Table of density, Young's modulus and transverse speed of sound for crystals that contain lithium

The table below gives the density, Young's modulus and transverse speed of sound of 9 crystals that contain lithium, which I calculated with PET-OMat-S in UPET.

```
crystal,structure,density (g/cm³),Young's modulus (GPa),transverse speed of sound (km/s)
NaLiIn2Se4,C222_1,3.880,21,1.4
Li3InCo2O6,C2/m,5.238,140,3.2
Li2Al,Cmcm,1.387,61,4.3
LiLaAg,P-6m2,5.655,27,1.3
Li2MnFeO4,P2,4.138,155,3.8
LiCo2O4,Imma,4.743,147,3.5
LiFeS2,C2/m,3.684,87,3.0
BaLi2SnSe4,I-42m,4.354,37,1.8
NaLiTi2O4,C2/m,3.884,173,4.2
```

Of all entries, Li2Al shows the highest transverse speed of sound (4.3 km/s) and LiLaAg the lowest (1.3 km/s). On the whole, the transverse speed of sound rises with the Young's modulus, though not for every pair. LiCo2O4 goes against this. Its Young's modulus is higher than that of Li2Al (147 GPa against 61 GPa), yet its transverse speed of sound is lower (3.5 km/s against 4.3 km/s). The 4 crystals that contain oxygen have a mean transverse speed of sound of 3.7 km/s, against 2.4 km/s for the others.